**Lattice parameters a of crystals with the rock-salt structure**

The lattice parameters a reported here for 11 crystals with the rock-salt structure are calculated values. I obtained them with PBE, as implemented in VASP, and list them in the table. Unlike the other columns, the mean atomic mass is not a result of the calculations but is fixed by the formula.

| crystal | mean atomic mass (u) | a (Å) |
|---|---|---|
| GaN | 41.9 | 4.278 |
| SbH | 61.4 | 4.899 |
| WGe | 128.2 | 5.160 |
| GaP | 50.3 | 5.161 |
| GaAs | 72.3 | 5.404 |
| HfBr | 129.2 | 5.564 |
| TmS | 100.5 | 5.576 |
| SnS | 75.4 | 5.843 |
| RbPd | 95.9 | 6.689 |
| RbCu | 74.5 | 7.174 |
| KNa | 31.0 | 7.812 |

In this table I find no clear relation between the mean atomic mass and the lattice parameter a. I find a mean lattice parameter a of 4.948 Å for the 3 crystals that contain gallium, and of 6.090 Å for the rest. In the series GaN 4.278 Å, GaP 5.161 Å, GaAs 5.404 Å, where only one element changes down a group, the lattice parameter a rises at every step. In this set, the lattice parameter a is largest for KNa and smallest for GaN, at 7.812 Å and 4.278 Å respectively.